Calculated band gap and mean nearest-neighbour distance for crystals of space group R-3 that contain palladium

For 9 crystals of space group R-3 that contain palladium, band gap and mean nearest-neighbour distance were computed at the PBE level with VASP 6.6.1, as listed below. The mean atomic mass is not a calculated result. It follows from the formula.

```
crystal   mean atomic mass (u)  band gap (eV)  mean nearest-neighbour distance (Å)
PdPt3Bi8                196.96          0.000                                 2.82
PdPt3Sb8                138.81          0.000                                 2.71
Y3Pd4                    98.91          0.000                                 2.87
CaPdBr6                  78.24          0.735                                 2.57
HfPdO3                   66.58          0.000                                 2.08
Ni6Pd                    65.51          0.000                                 2.49
CaPdCl6                  44.90          1.159                                 2.41
CaPdF6                   32.56          2.058                                 1.98
BePdF6                   28.68          1.467                                 1.79
```

As a rule, the entries with larger mean nearest-neighbour distances also show higher mean atomic masses. Compare Y3Pd4 with PdPt3Bi8: mean nearest-neighbour distance 2.87 Å and 2.82 Å, mean atomic mass 98.91 u and 196.96 u. Here the larger mean nearest-neighbour distance comes with the lower mean atomic mass. The mean nearest-neighbour distance ranges from 1.79 Å for BePdF6 to 2.87 Å for Y3Pd4. CaPdF6 1.98 Å, CaPdCl6 2.41 Å, CaPdBr6 2.57 Å. The mean nearest-neighbour distance increases at every step down the group.